# Table of computed refractive index, mean nearest-neighbour distance and static permittivity for crystals that contain oxygen

For 8 crystals that contain oxygen, the table reports the refractive index, mean nearest-neighbour distance and static permittivity. All entries come from LDA+U calculations that we run in the unnamed code.

```
crystal,long-wavelength refractive index,mean nearest-neighbour distance (Å),static relative permittivity
Sr2SnO4 (Cmce),1.99,2.13,21
Sr4TiSnO8 (C2/m),2.08,2.08,23
YAgO2 (P6_3/mmc),2.28,2.06,10
YAuO2 (P6_3/mmc),2.42,2.05,12
La2MgGeO6 (R-3),2.18,2.00,25
La2MgSiO6 (R-3),2.17,1.94,24
YCuO2 (P6_3/mmc),2.09,1.92,10
LiYO2 (P6_3/mmc),1.87,1.88,19
```

The table spans refractive index values between 1.87, for LiYO2, and 2.42, for YAuO2. Across the table, the refractive index gives no clear indication of the static permittivity.

The static permittivity separates Sr4TiSnO8 (23) from YCuO2 (10), even though their refractive index nearly matches (2.08 and 2.09). The series YCuO2 2.09, YAgO2 2.28, YAuO2 2.42 differs in one element only, taken down a group, and shows a refractive index that rises throughout.